## A table of films with (11-20) faces with their electron affinity, minimum direct gap and ionisation energy

For 13 films with (11-20) faces, the electron affinity, minimum direct gap and ionisation energy given below were calculated with PBE+D3 using VASP 6.6.1. All structures were taken after a relaxation with PBEsol.

```
crystal           crystal structure             film  electron affinity (eV)  minimum direct gap (eV)  ionisation energy (eV)
SrClF(11-20)               P6_3/mmc            8.2 Å                    1.45                      5.3                   6.750
K5Br2Cl3(11-20)                R-3m            9.0 Å                    1.54                      4.1                   5.663
Li3N(11-20)                  P6/mmm           12.6 Å                    2.87                      1.1                   3.616
MgZnHgTe3(11-20)               P3m1            4.5 Å                    3.30                      2.1                   5.364
Al2O3(11-20)                    R3m            9.0 Å                    3.32                      3.5                   6.684
GaAlN2(11-20)                  P3m1            9.4 Å                    3.47                      2.3                   5.798
Si2PbC3(11-20)                 P3m1            9.9 Å                    3.76                      0.5                   4.222
HgZnTe2(11-20)                  R3m            8.9 Å                    3.91                      1.1                   5.039
GeSn(11-20)                    P3m1  8.6 Å, H-capped                    3.92                      0.5                   4.465
AlBP2(11-20)                    R3m            5.3 Å                    3.94                      0.9                   4.572
Cd2HgSeS2(11-20)               P3m1            6.3 Å                    4.23                      1.4                   5.610
Al3As2P(11-20)                 P3m1            9.9 Å                    4.61                      1.0                   5.428
CaSb2O6(11-20)                P-31m            5.3 Å                    5.39                      1.9                   7.261
```

Comparing any two crystals, the one with the higher ionisation energy usually has the larger minimum direct gap too. CaSb2O6(11-20) and K5Br2Cl3(11-20) go against this tendency: CaSb2O6(11-20) has the higher ionisation energy (7.261 eV against 5.663 eV), yet its minimum direct gap, 1.9 eV, is smaller than that of K5Br2Cl3(11-20), 4.1 eV. K5Br2Cl3(11-20) and Cd2HgSeS2(11-20) show that a similar ionisation energy need not mean a similar minimum direct gap. The ionisation energies are 5.663 eV and 5.610 eV, the minimum direct gaps 4.1 eV and 1.4 eV.